Here we list 13 crystals that contain lithium together with their elastic constant C12, elastic constant C13, shear modulus and elastic constant C44. The values are results of SevenNet-l3i5 calculations that we run in SevenNet.

| crystal | structure | C12 (GPa) | C13 (GPa) | shear modulus (GPa) | C44 (GPa) |
|---|---|---|---|---|---|
| Li2NbAsO6 | R-3 | 77 | 108.32 | 105 | 117.97 |
| LiAlO2 | R-3m | 97 | 35.73 | 91 | 54.17 |
| LiOsO3 | R-3c | 125 | 119.02 | 72 | 93.90 |
| LiTaO3 | R3c | 59 | 78.03 | 71 | 67.93 |
| LiTa2AuO6 | R3 | 70 | 85.59 | 52 | 47.39 |
| LiHf2BiO6 | R3 | 76 | 60.82 | 52 | 49.37 |
| Sr3LiNbO6 | R-3c | 75 | 43.42 | 45 | 40.58 |
| Li2NbPO6 | R3 | 110 | 13.36 | 38 | 16.51 |
| LiZnCu2 | P4/mmm | 76 | 75.68 | 30 | 45.28 |
| Li5Br4Cl | I4/mmm | 14 | 19.54 | 16 | 18.51 |
| Li2NbBiS6 | R-3 | 10 | 17.88 | 12 | 17.86 |
| Li5Bi | R32 | 21 | 13.35 | 8 | 7.64 |
| LiGaS2 | P3m1 | 31 | 9.32 | 6 | 4.59 |

- The elastic constant C44 ranges from 4.59 GPa for LiGaS2 to 117.97 GPa for Li2NbAsO6.
- Most crystals that have a higher elastic constant C44 also show a higher shear modulus.
- One departure is seen for Li5Br4Cl, whose elastic constant C44 of 18.51 GPa is higher than the 16.51 GPa of Li2NbPO6, while its shear modulus of 16 GPa is lower than the 38 GPa of Li2NbPO6.